The following table gives calculated values for 16 crystals that contain tellurium: the formation energies, obtained with r2SCAN+rVV10 in VASP 6.6.1. The mean atomic mass is not a result of the calculations. It follows directly from the chemical formula.

\begin{tabular}{lrrr}
\hline
crystal & structure & mean atomic mass (u) & formation energy (eV/atom) \\
\hline
Mg4TeSe2S & I-42m & 52 & -1.39 \\
Sc4Te2SeS3 & Cm & 61 & -1.85 \\
Mo4TeS7 & Cm & 61 & -0.95 \\
LiAlTe2 & P3m1 & 72 & -0.70 \\
Nb2WTe2Se2S2 & P3m1 & 94 & -0.72 \\
AlGeTe3 & P-31m & 96 & -0.29 \\
SbAsTe2Se & R3m & 106 & -0.12 \\
ZrWTeSe3 & P-3m1 & 107 & -0.82 \\
Ga3InGeTe7 & P3m1 & 107 & -0.21 \\
Sn3Sb6Te7Se5 & P1 & 113 & -0.23 \\
GaGe2BiTe5 & P3m1 & 118 & -0.13 \\
In4GeTe7 & P-3m1 & 119 & -0.31 \\
Re4Te3Se3S2 & P3m1 & 119 & -0.05 \\
W4Te5S3 & Cm & 122 & -0.38 \\
Ge2BiSbTe5 & R3m & 124 & -0.11 \\
Bi4AsTe4Br & C2/m & 150 & -0.27 \\
\hline
\end{tabular}

Crystals with a higher mean atomic mass tend to have a higher formation energy as well, though not without exception. The trend does not hold for W4Te5S3 and SbAsTe2Se. Although W4Te5S3 has the higher mean atomic mass, 122 u compared with 106 u, its formation energy of -0.38 eV/atom is lower than that of SbAsTe2Se, -0.12 eV/atom. If we take only the 6 crystals that contain sulfur, the mean formation energy is -0.89 eV/atom. The crystals outside this group give a mean of -0.32 eV/atom.